Below you will find 17 crystals of space group P312. Their density and lattice parameter a were computed with PBEsol in VASP 6.6.1.

```
crystal,density (g/cm³),a (Å)
LiZnAlF6,3.9,4.869
CaLiAlF6,3.0,4.997
TiAl10W,4.5,4.903
CaHfMoO6,5.8,5.273
ScGaCu2O4,5.4,5.357
CaSnPbCl6,3.7,7.079
CaTiMoO6,4.1,5.099
Li2FeP2Te6,5.4,6.722
Ru6CN2,10.7,4.859
Hf6CO,13.3,5.535
Ta6CN2,15.7,5.300
BaWMoO6,6.2,5.341
TiNbAl10,3.6,4.959
Sn3O,6.9,6.142
SnSiO4,3.0,5.322
TaNbAl10,4.7,4.970
CaZrMoO6,4.5,5.305
```

Among these crystals, CaSnPbCl6 has the largest lattice parameter a (7.079 Å) and Ru6CN2 the smallest (4.859 Å). In this table there is no clear relation between lattice parameter a and density. Replacing one element by the next heavier member of its group gives no steady trend in lattice parameter a: CaTiMoO6 5.099 Å, CaZrMoO6 5.305 Å, CaHfMoO6 5.273 Å.